Here I report calculated surface energy, maximum atomic spin moment and work function for 7 films with (0001) faces that contain oxygen. All values come from PBE calculations carried out in VASP.

```json
[
  {"crystal": "Ni2O3(0001)", "crystal structure": "R-3c", "film": "6.6 Å", "surface energy (J/m²)": 0.8, "max. spin moment of an atom (μB)": 1.166, "work function (eV)": 5.31},
  {"crystal": "Eu2O3(0001)", "crystal structure": "P-3m1", "film": "6.0 Å", "surface energy (J/m²)": 0.6, "max. spin moment of an atom (μB)": 6.090, "work function (eV)": 5.29},
  {"crystal": "TiCoO3(0001)", "crystal structure": "R-3", "film": "14.0 Å", "surface energy (J/m²)": 0.7, "max. spin moment of an atom (μB)": 2.567, "work function (eV)": 4.72},
  {"crystal": "Fe2O3(0001)", "crystal structure": "R-3c", "film": "8.9 Å", "surface energy (J/m²)": 1.1, "max. spin moment of an atom (μB)": 3.484, "work function (eV)": 3.90},
  {"crystal": "Pr2O3(0001)", "crystal structure": "P-3m1", "film": "6.0 Å", "surface energy (J/m²)": 0.6, "max. spin moment of an atom (μB)": 1.893, "work function (eV)": 3.38},
  {"crystal": "V2O3(0001)", "crystal structure": "R-3c", "film": "4.8 Å", "surface energy (J/m²)": 1.4, "max. spin moment of an atom (μB)": 1.898, "work function (eV)": 3.23},
  {"crystal": "PrH3O3(0001)", "crystal structure": "P6_3/m", "film": "3.7 Å", "surface energy (J/m²)": 0.2, "max. spin moment of an atom (μB)": 1.896, "work function (eV)": 2.43}
]
```

I find the largest work function for Ni2O3(0001) and the smallest for PrH3O3(0001), at 5.31 eV and 2.43 eV respectively. Within this table, the surface energy and the work function appear to be unrelated.